Calculated minimum optical phonon frequency, lattice parameter a and maximum zone-centre phonon frequency without LO shift for crystals of space group P-43m that contain tin

Each row is one of 7 crystals of space group P-43m that contain tin. The minimum optical phonon frequency, lattice parameter a and maximum zone-centre phonon frequency without LO shift come from calculations with LDA. The program was CP2K 2026.2.

```
crystal  min. optical phonon at Γ (cm⁻¹)  a (Å)  max. phonon at Γ, no LO shift (cm⁻¹)
Si3Sn5                              56.4  6.038                                341.65
Ge5Sn3                              57.0  5.914                                250.12
Si5Sn3                              71.6  5.780                                434.70
Sn5C3                               85.9  5.343                                498.62
Si7Sn                               97.3  5.517                                491.18
Si3SnC4                            232.9  4.477                                800.71
SnC7                               335.9  3.951                               1190.88
```

Compare the maximum zone-centre phonon frequency without LO shift with the lattice parameter a. In most cases the crystal whose maximum zone-centre phonon frequency without LO shift is higher has the smaller lattice parameter a. Si3Sn5 is an exception. Its maximum zone-centre phonon frequency without LO shift is higher than that of Ge5Sn3 (341.65 cm⁻¹ against 250.12 cm⁻¹). Yet its lattice parameter a is larger: 6.038 Å against 5.914 Å.